We start from 8 films that contain oxygen. For each of them the table gives the ionisation energy and band gap, calculated at the PBEsol level with CP2K. Before the calculations, all structures were relaxed with a different method, PBE.

| crystal | crystal structure | film | ionisation energy (eV) | band gap (eV) |
|---|---|---|---|---|
| MgSn2O3(010) | P2_1/m | 4.0 Å | 4.80 | 2.35 |
| HfO2(001) | Pbca | 15.3 Å | 7.26 | 3.71 |
| Rb2O(10-11) | R-3m | 10.9 Å | 1.75 | 0.36 |
| NaTaO3(100) | Cmcm | 14.4 Å | 7.27 | 3.74 |
| SiO2(100) | P2_1 | 4.4 Å | 8.36 | 5.31 |
| LaLuO3(11-20) | P3m1 | 7.5 Å | 4.07 | 2.79 |
| RbBiO2(001) | C2/c | 5.0 Å | 4.40 | 2.28 |
| AgIO4(110) | I-42m | 7.4 Å | 6.74 | 0.60 |

Of the crystals in the table, SiO2(100) has the largest band gap, 5.31 eV, and Rb2O(10-11) has the smallest, 0.36 eV. Crystals with a higher ionisation energy mostly have a larger band gap as well, although this is a tendency rather than a strict rule. AgIO4(110) and LaLuO3(11-20) go against this. The ionisation energy is higher for AgIO4(110) (6.74 eV) than for LaLuO3(11-20) (4.07 eV), whereas the band gap of AgIO4(110), 0.60 eV, is smaller than that of LaLuO3(11-20), 2.79 eV.